**Fermi velocity, degree of spin polarisation near the Fermi level and maximum atomic spin moment across a set of crystals that contain vanadium**

Each row of the table belongs to one of 7 crystals that contain vanadium and gives Fermi velocity, degree of spin polarisation near the Fermi level and maximum atomic spin moment, calculated with LDA in FLEUR MaX-R8.1. The crystal structures were relaxed beforehand with another method, PBEsol.

```
crystal   structure  mean Fermi velocity (×10⁵ m/s)  degree of spin polarisation (%)  max. spin moment of an atom (μB)
VFe       CsCl type                            2.58                            58.46                             0.740
VAl2Ge       P4/mmm                            3.26                            16.00                             0.863
VAlN2         P-4m2                            2.07                            38.46                             0.895
VGaPt2      Heusler                            2.52                            40.53                             1.144
VPt3     Cu3Au type                            2.64                            73.12                             1.273
VF2        fluorite                            1.90                           100.00                             2.547
VFeRu2      Heusler                            2.95                            12.15                             2.724
```

The Fermi velocity does not follow the maximum atomic spin moment in any clear way across these crystals. The maximum atomic spin moment is largest for VFeRu2 (2.724 μB) and smallest for VFe (0.740 μB).